The following table gives band gap and effective hole mass for 11 crystals of space group Cm. The values were obtained with mBJ, as implemented in VASP. The crystal structures were relaxed beforehand with r2SCAN.

| crystal | band gap (eV) | hole mass (mₑ) |
|---|---|---|
| HfSi2SnO8 | 4.550 | 2.76 |
| LaSc3Bi2O9 | 3.220 | 1.57 |
| MgZn7O8 | 2.870 | 1.17 |
| MgZn4CdO6 | 2.392 | 1.15 |
| ZrHfN2O | 2.648 | 1.09 |
| Ga3AlN4 | 3.501 | 0.73 |
| Ga3InN4 | 2.029 | 0.65 |
| Cd4TeSe3 | 1.611 | 0.45 |
| Si5Ge3Sn2 | 0.614 | 0.19 |
| In6SbAsP4 | 0.875 | 0.18 |
| Al2In4SbAs5 | 0.466 | 0.17 |

In this set, Al2In4SbAs5 has the smallest effective hole mass, 0.17 mₑ, and HfSi2SnO8 the largest, 2.76 mₑ. The effective hole mass and the band gap tend to rise together: a larger effective hole mass usually comes with a larger band gap.

The tendency fails for MgZn7O8 and Ga3AlN4. Although MgZn7O8 has the larger effective hole mass, 1.17 mₑ against 0.73 mₑ, its band gap of 2.870 eV is smaller than the 3.501 eV of Ga3AlN4. The 5 crystals that contain oxygen have a mean effective hole mass of 1.55 mₑ. For the others, the mean is 0.40 mₑ.